# The calculated band gap, density and formation energy of a set of crystals that contain scandium

For each of 16 crystals that contain scandium, the table gives the band gap, density and formation energy, computed with LDA using the VASP code. Band gaps calculated with LDA are usually smaller than measured ones. Measured volumes are usually slightly larger than those from LDA, which means its densities are slightly high.

\begin{tabular}{lrrrr}
\hline
crystal & structure & band gap (eV) & density (g/cm³) & formation energy (eV/atom) \\
\hline
Sc2GaP3 & P-6m2 & 0.00 & 3.98 & -0.895 \\
ScAlN2 & Pmmn & 0.71 & 4.32 & -1.887 \\
Sc4AlN5 & R-3m & 0.00 & 4.43 & -2.140 \\
Sc3TiN4 & Pm-3m & 0.00 & 4.78 & -2.282 \\
YScAl2O6 & I-42m & 2.95 & 5.01 & -3.657 \\
Y2Sc5N7 & R-3m & 0.00 & 5.04 & -2.213 \\
YSc2N3 & P2\_1/m & 0.00 & 5.12 & -2.197 \\
ScGa3C3 & P-6m2 & 0.00 & 5.14 & 0.629 \\
YScN2 & I4\_1/amd & 0.00 & 5.37 & -2.142 \\
LaScNb2O8 & C2 & 3.22 & 5.81 & -3.476 \\
ScGaN2 & C2/m & 1.05 & 5.85 & -1.288 \\
Sc2AlGa3N6 & C2/m & 2.00 & 5.89 & -1.184 \\
Ba2ScGaO4F2 & I4/mmm & 3.53 & 6.27 & -3.375 \\
YScInN3 & Imm2 & 1.07 & 6.47 & -1.432 \\
LaScTaNbO8 & C2 & 3.34 & 6.82 & -3.509 \\
ScTaO4 & P2/c & 4.07 & 7.08 & -3.590 \\
\hline
\end{tabular}

- The band gap and the density move together for most of these crystals, a larger band gap generally coming with a higher density.
- The trend is not without exceptions. The band gap of ScAlN2 is larger than that of Y2Sc5N7, 0.71 eV compared with 0.00 eV, but the density of ScAlN2 is lower: 4.32 g/cm³ against 5.04 g/cm³.
- YScAl2O6 and YScN2 break the pattern too: YScAl2O6 has the larger band gap (2.95 eV against 0.00 eV), yet its density, at 5.01 g/cm³, is lower than that of YScN2 (5.37 g/cm³).
- Those 5 crystals that contain oxygen come out at 6.20 g/cm³ for the mean density, and the remaining crystals at 5.13 g/cm³.
- The density spans the range from 3.98 g/cm³ for Sc2GaP3 to 7.08 g/cm³ for ScTaO4.